Shear modulus, transverse speed of sound, volume per atom and longitudinal speed of sound across crystals that contain arsenic

The table lists 15 crystals that contain arsenic with their shear modulus, transverse speed of sound, volume per atom and longitudinal speed of sound. I calculated all values with RPBE in SIESTA.

```
crystal              shear modulus (GPa)  transverse speed of sound (km/s)  volume per atom (Å³)  longitudinal speed of sound (km/s)
In4Sb3As (P-43m)                   19.26                              1.93                  36.2                                 3.5
In2AsP (P-4m2)                     26.84                              2.38                  29.3                                 4.2
In2AsP (P3m1)                      26.40                              2.36                  29.1                                 4.2
In3AsP2 (Imm2)                     27.95                              2.45                  28.7                                 4.3
InAs (Pa-3)                        23.71                              2.07                  28.5                                 3.7
In4AsP3 (P-43m)                    29.24                              2.52                  28.3                                 4.5
Al2SbAs (P-4m2)                    33.43                              2.97                  27.5                                 5.1
Al3SbAs2 (P3m1)                    35.74                              3.12                  26.5                                 5.3
GaAs (zinc blende)                 40.49                              2.91                  25.2                                 4.9
GaAs (wurtzite)                    38.69                              2.84                  25.0                                 4.7
GaAs (Pa-3)                        38.28                              2.72                  23.3                                 4.5
HfAs (rock salt)                   55.37                              2.33                  20.7                                 4.4
GaAs (rock salt)                   19.72                              1.84                  20.6                                 3.9
In4AsN3 (P-43m)                    35.90                              2.45                  20.0                                 4.7
Zr4Co4Sb3As (P-43m)                76.35                              3.16                  18.8                                 5.6
```

I find the highest shear modulus for Zr4Co4Sb3As (76.35 GPa) and the lowest for In4Sb3As (19.26 GPa). On the whole, the shear modulus follows the longitudinal speed of sound: a higher longitudinal speed of sound mostly comes with a higher shear modulus. I note an exception in Al2SbAs and HfAs. The longitudinal speed of sound is 5.1 km/s for Al2SbAs and 4.4 km/s for HfAs, and the shear modulus is 33.43 GPa and 55.37 GPa, so the shear modulus of Al2SbAs is lower. The 7 crystals that contain indium have a mean shear modulus of 27.04 GPa. The others average 42.26 GPa.